**The band gaps of crystals of space group Pm that contain nitrogen**

For 8 crystals of space group Pm that contain nitrogen, we calculated the band gaps with PBE in GPAW with local orbitals, and the results are listed in the table. Before these calculations, the structures had been relaxed with PBEsol, which is not the method used for the values here. One column is not a result of the calculations at all: the mean atomic mass is given by the formula. Keep in mind that PBE tends to give band gaps below the measured values. Keep in mind that such calculations say nothing about whether every one of these crystals can actually be made, and some are known only on paper.

```
crystal,mean atomic mass (u),band gap (eV)
Al2Ga2PN3,33,0.3
Al2Ga2SbN3,45,0.0
Al2Ga2AsN3,39,0.0
Ge2SiN4,33,2.9
Si3GeSn2N8,36,2.0
Zn6WTeN8,51,1.3
Ge2SnN4,46,1.1
HfGe2N4,54,1.5
```

If we split the table, the 3 crystals that contain gallium average 0.1 eV in band gap, and the rest average 1.8 eV. The band gap and the mean atomic mass of these crystals do not follow each other in any clear way.